**Calculated minimum direct gap and effective electron mass, crystals that contain nitrogen**

We calculate minimum direct gap and effective electron mass for 12 crystals that contain nitrogen with r2SCAN, running GPAW, and list the results below.

| crystal | minimum direct gap (eV) | electron mass (mₑ) |
|---|---|---|
| AlIn3N4 (Pc) | 0.80 | 0.110 |
| GeSn5N8 (F-43m) | 0.80 | 0.121 |
| YScIn2N4 (C2/m) | 2.41 | 0.224 |
| Zn2SiGeN4 (P2_1) | 3.23 | 0.273 |
| Sc2AlN3 (C2/m) | 0.97 | 0.352 |
| YSc4In3N8 (Pm) | 1.41 | 0.468 |
| MgSiGeSnN4 (Cm) | 2.09 | 0.605 |
| InB5N6 (Cm) | 1.02 | 0.638 |
| CsN3 (P4/mmm) | 4.35 | 0.707 |
| KTeCN (Pbcm) | 3.27 | 0.838 |
| AlB2N3 (Cmc2_1) | 5.28 | 0.842 |
| TiSiN2O (Cc) | 2.83 | 5.898 |

The effective electron mass and the minimum direct gap tend to rise together here: a larger effective electron mass usually comes with a larger minimum direct gap. Compare InB5N6 with Zn2SiGeN4: the effective electron mass of InB5N6 is larger (0.638 mₑ against 0.273 mₑ), and still its minimum direct gap is smaller, at 1.02 eV against 3.23 eV. For the 4 entries that contain indium, the mean minimum direct gap comes to 1.41 eV. The other entries give 2.85 eV.